For a first look at films with (100) faces, the table shows the surface energy, ionisation energy and minimum direct gap of 7 of them, as calculated with PBEsol in Quantum ESPRESSO 7.5.

| crystal | crystal structure | film | surface energy (J/m²) | ionisation energy (eV) | minimum direct gap (eV) |
|---|---|---|---|---|---|
| CsSrBr3(100) | Pnma | 8.4 Å | 0.21 | 6.55 | 4.21 |
| MgHg4Te5(100) | I-4m2 | 6.9 Å | 0.24 | 4.89 | 0.74 |
| YVO4(100) | I4_1/amd | 7.1 Å | 0.56 | 7.36 | 3.29 |
| ZrTiO4(100) | Pmma | 7.8 Å | 0.76 | 6.71 | 2.91 |
| Nb2O5(100) | C2/m | 6.4 Å | 0.76 | 5.81 | 2.82 |
| Mg3Zn2HgO6(100) | C2 | 4.9 Å | 1.15 | 5.77 | 1.65 |
| GaB2N3(100) | Imm2 | 5.4 Å | 1.77 | 5.91 | 2.64 |

There is a tendency here: a larger minimum direct gap usually goes along with a higher ionisation energy. Here is one case that does not fit: the minimum direct gap is 4.21 eV for CsSrBr3(100) and 3.29 eV for YVO4(100), while the ionisation energy is 6.55 eV for CsSrBr3(100) and 7.36 eV for YVO4(100), so CsSrBr3(100) has the lower ionisation energy of the two. Of all the crystals in the table, CsSrBr3(100) has the largest minimum direct gap, 4.21 eV, and MgHg4Te5(100) has the smallest, 0.74 eV.